**Band gap, volume per atom and density for a set of crystals that contain lutetium**

The table below gives calculated values of the band gap, volume per atom and density for 9 crystals that contain lutetium. All calculations used r2SCAN as implemented in the unnamed plane-wave code.

| crystal | structure | band gap (eV) | volume per atom (Å³) | density (g/cm³) |
|---|---|---|---|---|
| LuAuGe | P6_3mc | 0.00 | 19.93 | 12.34 |
| La2LuAl3O9 | P-3m1 | 3.87 | 10.50 | 7.14 |
| LuNbO4 | C2/m | 3.76 | 14.78 | 6.21 |
| LuScO3 | R-3c | 3.55 | 13.31 | 6.68 |
| Lu3N2 | R-3m | 0.00 | 16.54 | 11.10 |
| LuScAlGaO6 | R3 | 5.35 | 10.45 | 6.56 |
| LuPt3 | Cu3Au type | 0.00 | 16.64 | 18.96 |
| Lu3GaO6 | R3 | 4.48 | 12.48 | 9.19 |
| Lu5Sc3Te | P-62m | 0.00 | 27.00 | 7.77 |

A mean band gap of 4.20 eV is found for the 5 crystals that contain oxygen, and one of 0.00 eV for all others. Crystals with a larger band gap tend to have a smaller volume per atom. Exceptions do occur. LuNbO4 has a larger band gap than LuScO3 (3.76 eV against 3.55 eV), yet its volume per atom is larger (14.78 Å³ against 13.31 Å³).